# Volume per atom and shortest interatomic distance for crystals of space group Pm-3n

This section collects volume per atom and shortest interatomic distance for 6 crystals of space group Pm-3n. All values are my own PBEsol results from the unnamed code.

| crystal | volume per atom (Å³) | shortest distance (Å) |
|---|---|---|
| Nb3Sn | 18.2 | 2.63 |
| Nb3Au | 17.3 | 2.59 |
| Mo3Os | 15.1 | 2.47 |
| Mo3Ge | 14.8 | 2.45 |
| V3Au | 13.9 | 2.40 |
| SrPd3O4 | 12.2 | 2.05 |

The order by shortest interatomic distance and the order by volume per atom agree for every crystal in the table.